The table lists the elastic constant C12, density, maximum zone-centre phonon frequency without LO shift and Young's modulus of 15 crystals of space group R3m, calculated with PET-MAD-S 1.6 in UPET.

| crystal | C12 (GPa) | density (g/cm³) | max. phonon at Γ, no LO shift (cm⁻¹) | Young's modulus (GPa) |
|---|---|---|---|---|
| HfVSiN | 98 | 8.554 | 566 | 209.56 |
| Zr3HfCN3 | 104 | 8.548 | 555 | 347.41 |
| HfTi3CN3 | 120 | 7.597 | 609 | 381.46 |
| InCuSe2 | 45 | 5.710 | 238 | 52.59 |
| ZrHfAl4C5 | 107 | 5.541 | 844 | 332.35 |
| Cd2PI | 31 | 5.004 | 307 | 28.01 |
| Ga4InAs3P2 | 39 | 4.940 | 367 | 97.85 |
| TaSi8SnC10 | 97 | 4.738 | 920 | 348.72 |
| Mg2Cd2Te3Se | 29 | 4.665 | 307 | 35.36 |
| Al3Ga2As5 | 40 | 4.319 | 387 | 99.90 |
| Li2MgGe2Sn | 26 | 3.963 | 321 | 71.93 |
| AlB3As2P2 | 40 | 3.872 | 738 | 202.54 |
| Al3Ga2As3P2 | 43 | 3.853 | 440 | 107.34 |
| CsKICl | 8 | 3.230 | 129 | 17.49 |
| Al5SbAsP3 | 44 | 3.116 | 458 | 100.23 |

In most pairs, the crystal with the higher Young's modulus also has the higher elastic constant C12. Compare AlB3As2P2 with InCuSe2: the Young's modulus is 202.54 GPa against 52.59 GPa, while the elastic constant C12 is 40 GPa against 45 GPa, so AlB3As2P2 has the lower elastic constant C12 despite the higher Young's modulus.

Likewise, the Young's modulus of TaSi8SnC10 is higher than that of ZrHfAl4C5, 348.72 GPa against 332.35 GPa, yet the elastic constant C12 of TaSi8SnC10 is lower, 97 GPa against 107 GPa. Of all entries, HfTi3CN3 reaches the highest elastic constant C12 (120 GPa) and CsKICl the lowest (8 GPa). Split by whether they contain hafnium, the crystals differ in mean elastic constant C12: 107 GPa for those 4, 40 GPa for the others.